Crystals of space group Cm: formation energy and mean nearest-neighbour distance

This table contains 14 crystals of space group Cm with their formation energy and mean nearest-neighbour distance, calculated with r2SCAN in VASP.

```
crystal        formation energy (eV/atom)  mean nearest-neighbour distance (Å)
YSc4Al2N7                          -1.842                               2.0936
SnPb5Se3S3                         -0.628                               2.9188
CoNi4Pt2RuSi8                      -0.535                               2.3161
Ag2HgSiTeSe2O                      -0.485                               2.2096
TaNb3Sb2As2                        -0.451                               2.6629
AlIn3As4                           -0.446                               2.5501
KTlAg6Se4                          -0.369                               2.7490
In6SbAs3P2                         -0.336                               2.6123
GaIn4Sb2As3                        -0.306                               2.6213
TaNbW2Si5                          -0.234                               2.5655
Ag4TeSe3S2                         -0.061                               2.6514
Au3SiSn3                           -0.025                               2.6721
Ni3RhRu                             0.083                               2.5099
Si5Ge6Pb                            0.098                               2.4170
```

The highest formation energy in the table is that of Si5Ge6Pb (0.098 eV/atom), the lowest that of YSc4Al2N7 (-1.842 eV/atom). There is no evident relation between formation energy and mean nearest-neighbour distance among these crystals.

These calculations do not show whether all of these crystals can be made. Some exist only on paper.